# Worked example: densities of crystals with the wurtzite structure

The table holds calculated densities for 10 crystals with the wurtzite structure. The method was HSE06, and the program was VASP. The mean atomic mass needs no calculation of the crystal. The formula is enough.

| crystal | density (g/cm³) | mean atomic mass (u) |
|---|---|---|
| BP | 3.007 | 21 |
| GaP | 4.114 | 50 |
| SiGe | 3.924 | 50 |
| CdO | 6.463 | 64 |
| InN | 6.915 | 64 |
| InP | 4.719 | 73 |
| GaSb | 5.505 | 96 |
| ZnTe | 5.528 | 96 |
| HgO | 10.177 | 108 |
| HgTe | 7.688 | 164 |

The density ranges from 3.007 g/cm³ for BP to 10.177 g/cm³ for HgO. Sort the crystals by density. The mean atomic mass then mostly grows as well. So a higher density tends to mean a higher mean atomic mass.

Not every pair follows the trend. Take InN and GaSb, with a density of 6.915 g/cm³ and 5.505 g/cm³. The mean atomic mass values are 64 u and 96 u. So the mean atomic mass of InN is lower, against the trend. Consider the volumes. Each atom in GaSb takes up 28.881 Å³, against 15.467 Å³ in InN. That is why GaSb is the less dense crystal even though its atoms are heavier. Density is mean atomic mass over volume per atom. 3 crystals in the table contain phosphorus. Their mean density is 3.947 g/cm³. The other crystals have a mean density of 6.600 g/cm³.